# A table of minimum direct gaps for crystals that contain molybdenum

Listed in the table are the minimum direct gaps of 6 crystals that contain molybdenum, computed with TPSS using the Quantum ESPRESSO 7.5 code. Keep in mind that a different method, PBE+D3(BJ), was used to relax the crystal structures before these calculations were done. The mean atomic mass was not obtained from the calculations but simply worked out from each formula.

```
crystal	mean atomic mass (u)	minimum direct gap (eV)
W3MoS8 (Pmm2)	75.33	1.466
W3MoS8 (Imm2)	75.33	1.560
WMoS4 (P-6m2)	68.01	1.540
WMo3S8 (Imm2)	60.68	1.540
MoS2 (R3m)	53.36	1.791
MoS2 (P6_3/mmc)	53.36	1.709
```

- At one end of the range is MoS2 (R3m), whose minimum direct gap is largest in the table at 1.791 eV, and at the other end is W3MoS8 (Pmm2), whose minimum direct gap is smallest, at 1.466 eV.
- A higher mean atomic mass and a smaller minimum direct gap tend to go together in these crystals, even if not every crystal fits the pattern.
- Look at W3MoS8 (Imm2) and WMoS4 to see that the rule is not strict: W3MoS8 (Imm2) has a higher mean atomic mass (75.33 u against 68.01 u), but a larger minimum direct gap (1.560 eV against 1.540 eV).